### The minimum direct gap, mean nearest-neighbour distance and density of selected crystals of space group R-3m, as calculated

For 9 crystals of space group R-3m, we report the minimum direct gap, mean nearest-neighbour distance and density as obtained from calculations with LDA, run in CP2K.

```
crystal   minimum direct gap (eV)  mean nearest-neighbour distance (Å)  density (g/cm³)
Na5BrCl4                      4.1                               2.7707              2.6
KScO2                         3.9                               2.2496              3.7
Mg3ZnO4                       3.2                               2.0967              4.5
Ca2NCl                        2.3                               2.5229              3.0
KBiS2                         1.6                               2.8935              5.0
Y2Al5N7                       1.3                               2.1019              5.0
Sc4GaN5                       1.2                               2.1869              5.0
Y2Ga5N7                       1.0                               2.1741              7.0
Y2In5N7                       0.9                               2.3389              7.9
```

- As a rule, though not without exceptions, the crystals whose density is higher are those whose minimum direct gap is smaller.
- An example that runs the other way is KScO2, whose density of 3.7 g/cm³ is higher than the 3.0 g/cm³ of Ca2NCl, while its minimum direct gap, 3.9 eV, is larger than the 2.3 eV found for Ca2NCl.
- The minimum direct gap decreases throughout the series Y2Al5N7 1.3 eV, Y2Ga5N7 1.0 eV, Y2In5N7 0.9 eV, in which only one element changes, going down its group.
- Taken together, the 5 crystals in the table that contain nitrogen reach a mean minimum direct gap of 1.3 eV, while the others average 3.2 eV.
- The minimum direct gap ranges from 0.9 eV for Y2In5N7 up to 4.1 eV for Na5BrCl4.